## Maximum gap near the Fermi level, change in volume per atom and distance to the site's neighbours of point defects in crystals that contain silicon

The following table gives calculated maximum gap near the Fermi level, change in volume per atom and distance to the site's neighbours for 8 point defects in crystals that contain silicon. The calculations used PBE and were carried out in VASP 6.6.1.

```
crystal    crystal structure                                          defect  max. gap near the Fermi level (eV)  change in volume (%)  mean distance to neighbours (Å)
Si6Ge5Sn                  Cm                       O-doped, cell of 24 atoms                               0.245                  −0.8                           2.5267
Si5GeN8                  I-4                      Ce-doped, cell of 28 atoms                               1.089                   6.2                           2.2129
Si7Ge3                    C2                       P-doped, cell of 30 atoms                               0.607                  −1.3                           2.3574
SiC                    I-4m2  12.5% B, +1% biaxial strain in the (001) plane                               0.943                  −2.8                           1.7892
RuSi                   P2_13                      Mn-doped, cell of 32 atoms                               0.228                  −0.8                           2.6690
SiSnC2                P6_3mc                       N-doped, cell of 32 atoms                               0.300                   0.0                           2.1079
SiGe                   I-4m2                                        16.7% As                               0.349                   0.3                           2.5010
ScTaSi2O8              I-4m2                                          25% Al                               3.368                   1.9                           1.7511
```

In most rows, a larger distance to the site's neighbours is paired with a smaller maximum gap near the Fermi level. Treat this as a tendency, not a rule. When P-doped Si7Ge3 and N-doped SiSnC2 are compared, the tendency is reversed: P-doped Si7Ge3 has the larger distance to the site's neighbours, 2.3574 Å against 2.1079 Å, yet its maximum gap near the Fermi level is larger, 0.607 eV against 0.300 eV. The maximum gap near the Fermi level spans a range from 0.228 eV for Mn-doped RuSi up to 3.368 eV for ScTaSi2O8 with 25% Al.